The table below lists the calculated maximum gap near the Fermi level and defect formation energy of 12 point defects in crystals that contain hydrogen, obtained with r2SCAN in GPAW 26.7.0.

```
crystal    crystal structure                                      defect  max. gap near the Fermi level (eV)  defect formation energy (eV)
Li2PtH4               I4/mmm                Li vacancy, cell of 27 atoms                                 2.2                         4.012
RbH                rock salt                Rb vacancy, cell of 31 atoms                                 3.4                         2.724
NaH2N                   Fddd                 H vacancy, cell of 31 atoms                                 1.5                         2.283
CsRbH2                P4/mmm         Rb-on-Cs antisite, cell of 32 atoms                                 2.8                         0.059
KH2N                  P2_1/m            N interstitial, cell of 33 atoms                                 1.8                         1.646
CaMg3H8                 Immm  Mg vacancy (site 2 of 2), cell of 23 atoms                                 2.3                         3.359
CaH2                    Pnma                Ca vacancy, cell of 23 atoms                                 2.8                         4.079
KCuH3                 I4/mcm            C interstitial, cell of 31 atoms                                 0.5                         1.395
ZnH8Br2N4               C2/m          N-on-Br antisite, cell of 30 atoms                                 2.0                         5.962
Mg2FeH6                Fm-3m                Fe vacancy, cell of 35 atoms                                 0.7                         6.790
H4NF                  P6_3mc   H vacancy (site 2 of 2), cell of 35 atoms                                 3.8                         3.142
YH2Cl                 P6/mmm                Cl vacancy, cell of 31 atoms                                 0.7                         4.794
```

Among these crystals, the H vacancy in H4NF has the largest maximum gap near the Fermi level at 3.8 eV, while the C interstitial in KCuH3 has the smallest at 0.5 eV. Knowing the defect formation energy of a crystal here tells us little about its maximum gap near the Fermi level.